Crystals of space group P2_1/c that contain antimony: lattice parameter b and lattice parameter a

Here you will find calculated values of the lattice parameter b and lattice parameter a for 8 crystals of space group P2_1/c that contain antimony. The calculations were done with SevenNet-l3i5 in SevenNet.

```
crystal   b (Å)  a (Å)
NaSb      6.541  6.880
OsSbS     6.218  6.311
FeSbS     5.910  6.068
CoAgSb4   6.464  6.625
Ba2Sb2O5  7.619  7.325
RuSbTe    6.593  6.684
CdNiSb4   6.638  6.979
CdCoSb4   6.552  6.843
```

Crystals with a larger lattice parameter a mostly have a larger lattice parameter b as well, though not in every case. Compare NaSb with RuSbTe. Although NaSb has the larger lattice parameter a (6.880 Å, against 6.684 Å for RuSbTe), its lattice parameter b of 6.541 Å is smaller than the 6.593 Å of RuSbTe. The lattice parameter a ranges from 6.068 Å for FeSbS to 7.325 Å for Ba2Sb2O5.